We start from a table of 9 crystals that contain niobium. The columns give the effective electron mass and volume per atom, which were obtained from r2SCAN calculations run in the unnamed plane-wave code. The mean atomic mass is not a result of the calculations. It follows directly from the chemical formula.

```
crystal	mean atomic mass (u)	electron mass (mₑ)	volume per atom (Å³)
KLiTaNbO6 (R3)	42	1.503	12.4
BaNbSbO6 (P312)	50	0.723	15.8
Ba3TaNbO8 (R3m)	63	0.446	17.5
TaNbAl2O8 (Cm)	38	2.786	11.9
NaNbO3 (R3c)	33	1.022	12.0
Ta2NbVO10 (Pmm2)	48	0.934	12.0
NbBiO4 (Cmmm)	61	0.607	14.1
Ca3Nb2O8 (C2/m)	33	0.661	14.6
KLiNb2O6 (R3)	33	1.063	12.5
```

As a rule, a larger volume per atom tends to come with a smaller effective electron mass in this table, though not in every case. A departure from this is found for BaNbSbO6 and NbBiO4. Although the volume per atom of BaNbSbO6 is larger (15.8 Å³ versus 14.1 Å³), its effective electron mass is larger (0.723 mₑ versus 0.607 mₑ). KLiNb2O6 and Ta2NbVO10 also go against the tendency. The volume per atom of KLiNb2O6 is larger (12.5 Å³ versus 12.0 Å³), and still the effective electron mass of KLiNb2O6, at 1.063 mₑ, is larger than that of Ta2NbVO10, at 0.934 mₑ. Reading down the volume per atom column, Ba3TaNbO8 has the largest value at 17.5 Å³, and TaNbAl2O8 has the smallest at 11.9 Å³.